Calculated values of band gap and formation energy, crystals that contain magnesium

For 9 crystals that contain magnesium, the band gap and formation energy were calculated with LDA in VASP 6.6.1. The results are given below.

```json
[
  {"crystal": "Mg5ZnS6", "structure": "R3", "band gap (eV)": 3.09, "formation energy (eV/atom)": -1.4107},
  {"crystal": "MgZn3Cd2O6", "structure": "P3m1", "band gap (eV)": 0.19, "formation energy (eV/atom)": -1.7243},
  {"crystal": "Mg2Sb", "structure": "antifluorite", "band gap (eV)": 0.00, "formation energy (eV/atom)": -0.1679},
  {"crystal": "Mg2SnPI3", "structure": "P4/mmm", "band gap (eV)": 0.00, "formation energy (eV/atom)": -0.7261},
  {"crystal": "MgSiN2", "structure": "I-42d", "band gap (eV)": 3.37, "formation energy (eV/atom)": -1.4944},
  {"crystal": "MgAl2InSi2", "structure": "Pmn2_1", "band gap (eV)": 0.00, "formation energy (eV/atom)": 0.0356},
  {"crystal": "RbMg2AsSe", "structure": "I-4m2", "band gap (eV)": 0.56, "formation energy (eV/atom)": -0.7376},
  {"crystal": "Mg3BeHg3S7", "structure": "R3m", "band gap (eV)": 0.54, "formation energy (eV/atom)": -0.8554},
  {"crystal": "MgSn2I3Br3", "structure": "P31m", "band gap (eV)": 1.42, "formation energy (eV/atom)": -1.0877}
]
```

Ranked by formation energy, the crystals largely fall in the reverse order in band gap, but the match is not exact. MgSn2I3Br3 is an exception to this: its formation energy is higher than that of MgZn3Cd2O6 (-1.0877 eV/atom against -1.7243 eV/atom), yet its band gap is larger (1.42 eV against 0.19 eV).